## Table of density of states near the Fermi level and maximum shift of a host atom for point defects in crystals that contain germanium

For 14 point defects in crystals that contain germanium, the density of states near the Fermi level and maximum shift of a host atom were calculated with PBE using GPAW, and the results are collected below.

```
crystal    crystal structure                                                            defect  DOS within 0.4 eV of the Fermi level (states/eV per atom)  max. shift of a host atom (Å)
Ge2Sn                   P3m1                                  F interstitial, cell of 25 atoms                                                      0.146                            0.0
SiGe7                     Cm                                      Si vacancy, cell of 31 atoms                                                      0.146                            0.4
Si4Ge3C                P-43m                                  C interstitial, cell of 33 atoms                                                      0.209                            0.7
Si3Ge4C                 P3m1                 Ge-on-Si antisite (site 3 of 3), cell of 32 atoms                                                      0.103                            0.0
Si6GeC5                   Cm                                 Cu interstitial, cell of 25 atoms                                                      0.123                            0.7
WSiGe                   Fmm2  Si-on-Ge antisite (next to 1 Ge, 4 Si and 5 W), cell of 27 atoms                                                      0.208                            0.0
SiGe4Sn3               P-43m                               Si-on-Sn antisite, cell of 32 atoms                                                      0.066                            0.2
Ge3Sn                  P-4m2                                 Li interstitial, cell of 33 atoms                                                      0.127                            0.1
Ge7Pb                   P3m1                                  F interstitial, cell of 33 atoms                                                      0.157                            1.0
Si6Ge5C                 P3m1                        Si vacancy (site 6 of 6), cell of 35 atoms                                                      0.162                            0.3
La2SiGe                 Amm2                       La vacancy (15-fold site), cell of 31 atoms                                                      0.800                            0.2
Si2Ge3Sn                P3m1              Si vacancy (next to 1 Ge and 3 Si), cell of 23 atoms                                                      0.224                            2.0
Ge                     Pm-3m                                  O interstitial, cell of 33 atoms                                                      0.502                            0.1
ZrHfGe2S2               P4mm                                S-on-Ge antisite, cell of 24 atoms                                                      0.272                            0.0
```

The density of states near the Fermi level ranges from 0.066 states/eV per atom for the Si-on-Sn antisite in SiGe4Sn3 up to 0.800 states/eV per atom for the La vacancy in La2SiGe. No clear link between the maximum shift of a host atom and the density of states near the Fermi level shows up in these results.